## Results for crystals of space group Pmc2_1, band gap on the k-point mesh and maximum atomic spin moment

For 9 crystals of space group Pmc2_1, I calculated band gap on the k-point mesh and maximum atomic spin moment with r2SCAN in VASP 6.6.1, and the table collects them. Structures came from an earlier relaxation with PBE+U. A gap below 0.1 eV counts as zero.

| crystal | gap on the k-point mesh (eV) | max. spin moment of an atom (μB) |
|---|---|---|
| MnNi3Ge2O8 | 1.41 | 4.53 |
| Mg3FeSi2O8 | 1.18 | 3.66 |
| Na2MnTl3F9 | 1.63 | 2.82 |
| SrLaFe2O5 | 0.28 | 3.97 |
| RbMnF5 | 2.46 | 2.80 |
| Cs2VCrF10 | 0.00 | 2.04 |
| LiLaCr2O6 | 0.00 | 2.18 |
| MnFeO2F2 | 0.00 | 4.07 |
| CsMnF5 | 2.45 | 2.80 |

Comparing band gap on the k-point mesh with maximum atomic spin moment across the table, I don't see a clear pattern.